Table of outward shift of the neighbours and defect formation energy for point defects in crystals that contain antimony

For each of 15 point defects in crystals that contain antimony the table gives outward shift of the neighbours and defect formation energy from PET-OMAD-S calculations run in UPET.

```
crystal,crystal structure,defect,mean outward shift of neighbours (Å),defect formation energy (eV)
ScPdSb,half-Heusler,"Pd-on-Sc antisite, cell of 24 atoms",0.05,3.134
GeSb2Te4,R-3m,"Te vacancy (next to 3 Sb and 3 Te), cell of 27 atoms",-0.11,0.507
GaInSb2,P-4m2,"In-on-Ga antisite, cell of 32 atoms",0.13,0.074
BaHfBiSb,R3m,"Ba-on-Hf antisite, cell of 28 atoms",0.33,-0.172
In2SbP,P3m1,"P-on-Sb antisite, cell of 36 atoms",-0.20,-0.359
Mg6CuSb,Amm2,"Cu vacancy, cell of 31 atoms",0.03,0.177
Ga2InSbAs2,P3m1,"In-on-As antisite (next to 1 Ga and 3 In), cell of 24 atoms",0.12,1.962
AlGa2Sb2As,Imm2,"Sb-on-As antisite, cell of 30 atoms",0.14,0.386
Bi5SbTe9,–,"Bi-on-Te antisite (site 7 of 9), sheet, cell of 30 atoms",-0.11,0.773
AlBSb2,R3m,"B vacancy, cell of 27 atoms",-0.22,-1.190
AlGa2InSb4,Pmm2,"Sb vacancy (next to 2 Ga and 2 In), −1.6% biaxial strain in the (001) plane, cell of 31 atoms",-0.14,2.153
In3Sb2As,P3m1,"Sb vacancy (site 2 of 2), cell of 23 atoms",-0.28,2.057
TiSb2,I4/mcm,"Sb-on-Ti antisite, cell of 24 atoms",0.10,1.395
AlGaInSb2P,C222_1,"Ga vacancy, cell of 23 atoms",-0.36,2.079
Al2GaSb2As,Imm2,"Ga-on-As antisite, cell of 30 atoms",-0.02,2.038
```

Here the outward shift of the neighbours gives no clear indication of the defect formation energy. The Ba-on-Hf antisite in BaHfBiSb has the largest outward shift of the neighbours in the table (0.33 Å), and the Ga vacancy in AlGaInSb2P has the smallest outward shift of the neighbours (−0.36 Å). All defects are neutral. Defect energies refer to exchange of atoms with the pure elements.